This table contains 17 crystals of space group I4/mmm that contain indium. Their volume per atom and density were computed with PBEsol in GPAW. The column of mean atomic mass is taken from the formulae and does not depend on the calculations.

| crystal | volume per atom (Å³) | mean atomic mass (u) | density (g/cm³) |
|---|---|---|---|
| InAu2 | 18.836 | 169.59 | 14.95 |
| TaIn2Ni | 17.413 | 117.32 | 11.19 |
| InPb2 | 28.361 | 176.41 | 10.33 |
| In3Pd | 20.416 | 112.72 | 9.17 |
| Cr2In | 14.081 | 72.94 | 8.60 |
| In3Ag | 22.361 | 113.08 | 8.40 |
| V2In | 15.572 | 72.23 | 7.70 |
| In | 25.274 | 114.82 | 7.54 |
| In3Sn | 25.572 | 115.79 | 7.52 |
| InCd2PO2 | 17.032 | 67.10 | 6.54 |
| In3AsP2 | 20.996 | 80.22 | 6.34 |
| YSc2InN4 | 12.339 | 43.71 | 5.88 |
| In2Se | 30.062 | 102.87 | 5.68 |
| YSc2InAs4 | 21.851 | 74.17 | 5.64 |
| Al3InAs4 | 19.368 | 61.93 | 5.31 |
| Al2In | 19.309 | 56.26 | 4.84 |
| Li3In | 18.040 | 33.91 | 3.12 |

Among the crystals listed, InAu2 has the highest density, at 14.95 g/cm³, and Li3In the lowest, at 3.12 g/cm³. In most cases, the density is higher where the mean atomic mass is higher. One departure is seen for In3Sn, whose mean atomic mass of 115.79 u is higher than the 72.94 u of Cr2In, while its density of 7.52 g/cm³ is lower than the 8.60 g/cm³ of Cr2In. Because density is determined by mean atomic mass and volume per atom, the heavier atoms of In3Sn are outweighed by its larger volume per atom: 25.572 Å³, compared with 14.081 Å³ for Cr2In. In3Sn is therefore less dense than Cr2In.